In SevenNet, with SevenNet-l3i5, the minimum optical phonon frequency and shear modulus were calculated for 13 crystals of space group Cm that contain phosphorus, and the table reports the results.

| crystal | min. optical phonon at Γ (cm⁻¹) | shear modulus (GPa) |
|---|---|---|
| Al2In3As3P2 | 61 | 30.9 |
| Ga7SbAs2P4 | 57 | 33.8 |
| In8PN7 | 50 | 40.2 |
| Al2GaAsP2 | 72 | 37.3 |
| Al7SbAs2P4 | 64 | 33.8 |
| AlIn2B2P5 | 39 | 31.6 |
| In5As4P | 50 | 23.4 |
| AlGaIn3P5 | 72 | 37.3 |
| TaNbP2 | 111 | 97.8 |
| In7SbAs2P4 | 41 | 26.2 |
| GaInBiP | 28 | 18.4 |
| AlGaIn3P3N2 | 57 | 31.0 |
| Ga2InAsP2 | 83 | 35.4 |

In general, a higher minimum optical phonon frequency goes with a higher shear modulus in this table. An exception is Al7SbAs2P4 against In8PN7: Al7SbAs2P4 has the higher minimum optical phonon frequency of the two (64 cm⁻¹ against 50 cm⁻¹), yet its shear modulus of 33.8 GPa is lower than that of In8PN7 (40.2 GPa). At 111 cm⁻¹, the minimum optical phonon frequency of TaNbP2 is the highest in the set. That of GaInBiP, 28 cm⁻¹, is the lowest.